Comparing formation energy and mean nearest-neighbour distance across crystals of space group Cm that contain sulfur

We calculated the formation energy and mean nearest-neighbour distance of 16 crystals of space group Cm that contain sulfur with SevenNet-0+D3(BJ). The calculations were run in SevenNet 0.13.0. The results are in the table.

| crystal | formation energy (eV/atom) | mean nearest-neighbour distance (Å) |
|---|---|---|
| Sn3Se4S2 | −0.451 | 2.66 |
| In3TeSeS | −0.446 | 2.64 |
| In6Se5S | −0.515 | 2.63 |
| ZrHf2Se4S2 | −1.461 | 2.59 |
| Cd5PbSe3S3 | −0.577 | 2.59 |
| Hf3Se2S4 | −1.588 | 2.56 |
| PtSn2SeS5 | −0.490 | 2.47 |
| Ga8Te3Se3S2 | −0.504 | 2.45 |
| W2Mo2Se3S5 | −0.897 | 2.43 |
| Ga2In2SeS3 | −0.623 | 2.40 |
| Zn5HgSe2S4 | −0.685 | 2.38 |
| Ga4SeS3 | −0.681 | 2.36 |
| ZrTi3S8 | −1.337 | 2.33 |
| Hf4SN4O | −1.755 | 2.04 |
| ZrTi3SO7 | −2.828 | 1.91 |
| Si4SN4O | −1.391 | 1.74 |

The highest formation energy belongs to In3TeSeS, with −0.446 eV/atom. The lowest formation energy belongs to ZrTi3SO7, with −2.828 eV/atom. The formation energy and the mean nearest-neighbour distance tend to rise together. A crystal with a higher formation energy usually has a larger mean nearest-neighbour distance too. Ga4SeS3 does not fit the trend when compared with Hf3Se2S4. It has the higher formation energy of the two (−0.681 eV/atom and −1.588 eV/atom). However, its mean nearest-neighbour distance is smaller (2.36 Å and 2.56 Å). 3 crystals in the table contain oxygen. Their mean formation energy is −1.991 eV/atom. The other crystals have a mean formation energy of −0.789 eV/atom.

Some of these crystals exist only on paper. The calculations do not show whether all of them can be made.